The surface energy, mean nearest-neighbour distance, density of states near the Fermi level and band gap of films with (11-20) faces that contain phosphorus compared

The table below lists the surface energy, mean nearest-neighbour distance, density of states near the Fermi level and band gap of 11 films with (11-20) faces that contain phosphorus, all calculated with PBEsol in the unnamed plane-wave code.

```
crystal,crystal structure,film,surface energy (J/m²),mean nearest-neighbour distance (Å),DOS within 0.2 eV of the Fermi level (states/eV per atom),band gap (eV)
CdGeAsP(11-20),R3m,6.1 Å,0.4,2.411,0.511,0.0
TiWPC(11-20),R3m,6.3 Å,2.4,2.161,0.710,0.0
AlB2AsP2(11-20),P3m1,10.0 Å,0.7,2.053,0.131,0.0
GaInP2(11-20),R-3m,7.5 Å,0.6,2.454,0.333,0.0
MoP(11-20),WC type,11.2 Å,2.7,2.406,0.727,0.0
HfP(11-20),P6_3/mmc,3.6 Å,1.6,2.505,0.427,0.0
SrPdP(11-20),P6_3/mmc,8.2 Å,1.2,2.573,0.713,0.0
ScP(11-20),P6_3/mmc,9.2 Å,1.6,2.556,0.288,0.0
Hf2AsP(11-20),P6_3/mmc,9.2 Å,1.9,2.518,0.465,0.0
Ta2BP(11-20),R-3m,6.7 Å,2.7,2.260,0.518,0.0
Ni2AsP(11-20),P-6m2,5.2 Å,1.3,2.239,0.677,0.0
```

In this set of crystals, knowing the surface energy tells us little about the mean nearest-neighbour distance. Of all the crystals in the table, SrPdP(11-20) has the largest mean nearest-neighbour distance, 2.573 Å, and AlB2AsP2(11-20) the smallest, 2.053 Å.